## A table of minimum direct gap and formation energy for crystals that contain oxygen

For 9 crystals that contain oxygen, we calculate the minimum direct gap and formation energy with PBE, running the calculations in VASP 6.6.1, and collect the results in the table below. Unlike the other columns, the mean atomic mass needs no calculation beyond the formula itself.

```
crystal	structure	minimum direct gap (eV)	mean atomic mass (u)	formation energy (eV/atom)
SiO2	I-4	5.64	20.0	-2.809
Mg2SO4	P2/c	1.58	20.7	-1.521
LaSc3B4O12	R32	4.19	25.5	-3.064
TiSe2O6	P2_1/c	2.55	33.5	-1.532
GaInSiGeO7	P1	2.60	36.1	-1.955
TaVO5	P2/m	1.03	44.6	-2.466
HfSn3O8	Pm	2.27	55.2	-1.929
ZrWN2O2	Pc	1.33	55.8	-1.695
Sr2TeO	R-3m	1.08	79.7	-1.979
```

The table shows an opposing tendency: a larger minimum direct gap usually goes with a lower mean atomic mass. With a minimum direct gap of 2.60 eV, GaInSiGeO7 outranks Mg2SO4 at 1.58 eV. Its mean atomic mass, however, comes out higher: 36.1 u for GaInSiGeO7 against 20.7 u for Mg2SO4. The minimum direct gap ranges from 1.03 eV for TaVO5 up to 5.64 eV for SiO2.